The table below gives the density of states near the Fermi level, distance to the site's neighbours and change in volume per atom of 6 point defects in crystals that contain nickel, calculated with AM05 in VASP 6.6.1.

| crystal | crystal structure | defect | DOS within 0.4 eV of the Fermi level (states/eV per atom) | mean distance to neighbours (Å) | change in volume (%) |
|---|---|---|---|---|---|
| ZrNi2Si2 | I4/mmm | 25% Ga | 0.7 | 2.3235 | 2.086 |
| CoNiSi4 | R-3m | 25% Ge | 0.2 | 2.3543 | 4.194 |
| AlNi | CsCl type | Mn-doped, cell of 32 atoms | 0.5 | 2.4744 | 0.187 |
| FeCo2Ni | P4/mmm | 25% Zn | 1.1 | 2.4850 | 0.763 |
| Fe5Ni4Pt | Pmmm | 25% Co | 0.9 | 2.5070 | -0.001 |
| Ni6Pt2Si7Ge | Pm | 16.7% Al | 0.3 | 2.6702 | 5.606 |

Crystals with a higher density of states near the Fermi level tend to have a smaller change in volume per atom. One exception is ZrNi2Si2 with 25% Ga. Its density of states near the Fermi level of 0.7 states/eV per atom is higher than the 0.5 states/eV per atom of Mn-doped AlNi, but its change in volume per atom, 2.086 %, is larger than that of Mn-doped AlNi, 0.187 %. Taking only the 3 crystals that contain silicon, the density of states near the Fermi level averages 0.4 states/eV per atom. The remaining crystals average 0.8 states/eV per atom. Of all entries, CoNiSi4 with 25% Ge shows the lowest density of states near the Fermi level, 0.2 states/eV per atom, while FeCo2Ni with 25% Zn shows the highest, 1.1 states/eV per atom.